### Computed work function, mean nearest-neighbour distance and maximum atomic spin moment for films with (001) faces

This memo covers 18 films with (001) faces. Their work function, mean nearest-neighbour distance and maximum atomic spin moment come from PBEsol calculations run in VASP 6.6.1 and are given in the table that follows.

```
crystal          crystal structure                     film  work function (eV)  mean nearest-neighbour distance (Å)  max. spin moment of an atom (μB)
Ni(001)                        fcc                   10.4 Å               5.053                                 2.42                               0.7
Ni3Pd2(001)                      –   9 Å, Pd at the surface               5.235                                 2.45                               0.7
NiPd(001)                     C2/m                   13.0 Å               5.053                                 2.50                               0.8
Ni3S2O(001)                      –   14 Å, O at the surface               5.499                                 2.09                               1.1
CoIr(001)                        –   9 Å, Ir at the surface               5.264                                 2.48                               1.4
FeB(001)                         –   8 Å, Fe at the surface               4.845                                 1.91                               1.8
Co(001)                        fcc                   19.3 Å               4.772                                 2.43                               1.8
CoRh(001)                     P2/m                   18.9 Å               5.116                                 2.50                               1.8
CoPt(001)                        –   9 Å, Pt at the surface               5.354                                 2.53                               1.9
CoPd(001)                        –   9 Å, Pd at the surface               4.891                                 2.48                               2.0
Co2Pd(001)                    Immm                   11.9 Å               4.363                                 2.47                               2.0
Fe(001)                        fcc                    5.5 Å               4.913                                 2.41                               2.6
ErP(001)                 rock salt                    5.6 Å               4.511                                 2.78                               2.7
FeCo2Pd2(001)                 C2/m                   10.4 Å               4.828                                 2.41                               2.8
Na2CdFeAs2(001)              P-4m2                    7.2 Å               2.340                                 2.78                               3.0
MnS(001)                         –  12 Å, Mn at the surface               4.042                                 2.44                               4.0
Mg2Mn3O5(001)                    –  11 Å, Mg at the surface               2.346                                 2.13                               4.2
Mn2CdO3(001)                     –   7 Å, Mn at the surface               4.010                                 2.20                               4.5
```

In most rows, a larger maximum atomic spin moment is paired with a smaller work function. Treat this as a tendency, not a rule. CoPt(001) and Ni(001) go against this tendency. The maximum atomic spin moment of CoPt(001) (1.9 μB) is larger than that of Ni(001) (0.7 μB), yet its work function (5.354 eV) is larger than the work function of Ni(001) (5.053 eV).